Listed below are the lattice parameter b and lattice parameter a of 13 crystals of space group Ima2 that contain nitrogen. The numbers come from calculations with PBEsol as the method and VASP as the code.

```
crystal   b (Å)   a (Å)
GaAlN2     6.27  6.2728
Al2PN      7.00  6.8778
Ga2PN      7.07  7.0107
SnCN2      7.27  5.4300
Ga4AsP2N   7.44  7.4267
GeSnN2     7.69  5.6267
TiSnN2     7.86  5.8296
HfSnN2     8.01  5.9771
ZrSnN2     8.02  6.0040
ZrZnN2     8.07  5.9701
MgZrN2     8.16  5.8836
RbYCdN2    8.68  8.2003
Ta3CN2     9.00  5.8259
```

Of all crystals in the table, RbYCdN2 has the largest lattice parameter a, at 8.2003 Å, and SnCN2 the smallest, at 5.4300 Å. The lattice parameter a and the lattice parameter b show no clear relation in this table. A mean lattice parameter a of 7.1051 Å is found for the 3 crystals that contain phosphorus, compared with 6.1020 Å for all others.